We calculate estimated Vickers hardness, density and Debye temperature for 8 crystals that contain phosphorus with optB88-vdW, running CP2K 2026.2, and list the results below.

| crystal | estimated Vickers hardness (GPa) | density (g/cm³) | elastic Debye temperature (K) |
|---|---|---|---|
| AlP (zinc blende) | 7.6 | 2.3 | 561.2 |
| Al2PN (P3m1) | 9.6 | 2.7 | 649.8 |
| GaAlP2 (P-4m2) | 7.5 | 3.1 | 476.9 |
| Al3GaSb3P (R3m) | 5.0 | 4.1 | 309.9 |
| AlGa2As2P (I-4m2) | 6.6 | 4.2 | 373.6 |
| Al2Ga2Sb3P (Cmm2) | 4.9 | 4.4 | 294.7 |
| AlGa3Sb3P (R3m) | 4.7 | 4.7 | 281.0 |
| AlIn2Sb2P (I-4m2) | 3.7 | 4.7 | 240.2 |

We split the table: 4 crystals contain antimony and average 4.5 g/cm³ for the density, the remaining ones 3.1 g/cm³. The density and the Debye temperature tend to move in opposite directions: a higher density usually comes with a lower Debye temperature. Not every pair follows the pattern. For Al2PN and AlP, the densities are 2.7 g/cm³ and 2.3 g/cm³, so Al2PN has the higher density, yet the Debye temperatures are 649.8 K and 561.2 K, and the Debye temperature of Al2PN is the higher one.